We consider here 18 crystals that contain phosphorus, whose formation energy and volume per atom were computed with optB88-vdW in VASP 6.6.1 and are listed in the table that follows.

\begin{tabular}{lrrr}
\hline
crystal & structure & formation energy (eV/atom) & volume per atom (Å³) \\
\hline
Hf4CoP & P4/mcc & -0.63 & 17.887 \\
CaBe2P2 & P-3m1 & -0.86 & 15.970 \\
GaB2As2P & P3m1 & 0.03 & 16.158 \\
In3SbP2 & Imm2 & -0.15 & 29.344 \\
MgBe2P2 & P-3m1 & -0.58 & 14.352 \\
AlGaPN & I-4m2 & -0.02 & 13.328 \\
Ta2AsP & Pc & -0.69 & 16.876 \\
WP & WC type & -0.36 & 14.804 \\
B2PN & P-6m2 & 0.06 & 12.531 \\
Ta4CoP & P4/mcc & -0.44 & 15.697 \\
Al3Ga3SbP5 & P3m1 & -0.45 & 22.215 \\
CoW4P & P4/mcc & -0.07 & 14.155 \\
ScGaP2 & R-3m & -0.64 & 18.276 \\
GaAu5P & P4/mmm & 0.08 & 18.465 \\
Nb4CoP & P4/mcc & -0.42 & 15.878 \\
MgSiAsP & I2\_12\_12\_1 & -0.41 & 22.483 \\
InP & wurtzite & -0.22 & 26.365 \\
GaNi5P & P4/mmm & -0.42 & 11.643 \\
\hline
\end{tabular}

No crystal in the table exceeds GaAu5P in formation energy (0.08 eV/atom), and none falls below CaBe2P2 (-0.86 eV/atom). One looks in vain here for a systematic link between the formation energy and the volume per atom.